**Crystals that contain yttrium: calculated Young's modulus, mean nearest-neighbour distance, elastic constant C44 and elastic constant C12**

Using the chgnet package, we computed the Young's modulus, mean nearest-neighbour distance, elastic constant C44 and elastic constant C12 of 7 crystals that contain yttrium at the CHGNet 0.3.0 level. The results are listed in the table.

```json
[
  {"crystal": "Y2ZnNiO6", "structure": "R-3", "Young's modulus (GPa)": 124.7, "mean nearest-neighbour distance (Å)": 1.9733, "C44 (GPa)": 46.8, "C12 (GPa)": 159.3},
  {"crystal": "YP", "structure": "rock salt", "Young's modulus (GPa)": 66.8, "mean nearest-neighbour distance (Å)": 2.8385, "C44 (GPa)": 15.8, "C12 (GPa)": 59.1},
  {"crystal": "YAs", "structure": "rock salt", "Young's modulus (GPa)": 40.4, "mean nearest-neighbour distance (Å)": 2.9144, "C44 (GPa)": 8.2, "C12 (GPa)": 45.6},
  {"crystal": "Y2C", "structure": "R-3m", "Young's modulus (GPa)": 28.2, "mean nearest-neighbour distance (Å)": 2.4789, "C44 (GPa)": 2.4, "C12 (GPa)": 45.6},
  {"crystal": "YMg", "structure": "CsCl type", "Young's modulus (GPa)": 25.2, "mean nearest-neighbour distance (Å)": 3.2934, "C44 (GPa)": 17.1, "C12 (GPa)": 45.1},
  {"crystal": "YSb", "structure": "rock salt", "Young's modulus (GPa)": 30.7, "mean nearest-neighbour distance (Å)": 3.1078, "C44 (GPa)": 6.6, "C12 (GPa)": 38.2},
  {"crystal": "YBi", "structure": "rock salt", "Young's modulus (GPa)": 35.2, "mean nearest-neighbour distance (Å)": 3.1742, "C44 (GPa)": 11.1, "C12 (GPa)": 36.4}
]
```

A higher elastic constant C12 is, for most of the crystals, accompanied by a smaller mean nearest-neighbour distance. This trend is not without exceptions. YP has a higher elastic constant C12 than Y2C (59.1 GPa against 45.6 GPa), yet its mean nearest-neighbour distance is larger (2.8385 Å against 2.4789 Å). The elastic constant C12 of Y2C (45.6 GPa) is close to that of YMg (45.1 GPa), while the mean nearest-neighbour distance of Y2C (2.4789 Å) departs clearly from that of YMg (3.2934 Å).